## A table of mean nearest-neighbour distance and formation energy for crystals that contain sulfur

For 12 crystals that contain sulfur, the mean nearest-neighbour distance and formation energy were calculated with PBE+D3. The calculations were done in CP2K. The table shows the results. The mean atomic mass column was not calculated. It comes from the formula of each crystal.

```
crystal	structure	mean atomic mass (u)	mean nearest-neighbour distance (Å)	formation energy (eV/atom)
Al2SeS	R3m	41.25	2.3899	-0.848
Al2SeS	P-6m2	41.25	2.3909	-0.847
Zn5PbS6	P3m1	60.54	2.3737	-0.801
GaIn2SeS3	P3m1	67.79	2.4987	-0.578
In2SeS	R3m	85.17	2.6101	-0.593
BiSbS3	R3m	85.38	2.7641	-0.358
Cd5Hg3SeS7	R3m	91.70	2.5575	-0.546
Zn4Bi2S	P4/mmm	101.65	2.7563	0.202
LuS	zinc blende	103.52	2.5660	-1.595
Bi2Sb2TeSe2S3	Pm	104.32	2.8160	-0.269
Cd4Hg2Se5S	P3m1	106.48	2.6392	-0.470
Bi3SbTe3S3	Cm	122.77	2.8558	-0.256
```

Most crystals with a higher formation energy also show a larger mean nearest-neighbour distance. This does not have to hold for every pair. Comparing Zn5PbS6 and LuS shows an exception. The formation energy is higher for Zn5PbS6 (-0.801 eV/atom) than for LuS (-1.595 eV/atom). The mean nearest-neighbour distance, however, is smaller for Zn5PbS6 (2.3737 Å) than for LuS (2.5660 Å). Likewise, Cd5Hg3SeS7 and In2SeS go against the tendency. The formation energy is higher for Cd5Hg3SeS7 (-0.546 eV/atom) than for In2SeS (-0.593 eV/atom). The mean nearest-neighbour distance of Cd5Hg3SeS7 (2.5575 Å) is nevertheless smaller than that of In2SeS (2.6101 Å). The mean formation energy differs between two groups. It is -0.170 eV/atom for the 4 crystals that contain bismuth. It is -0.785 eV/atom for the others. The formation energy ranges from -1.595 eV/atom for LuS to 0.202 eV/atom for Zn4Bi2S.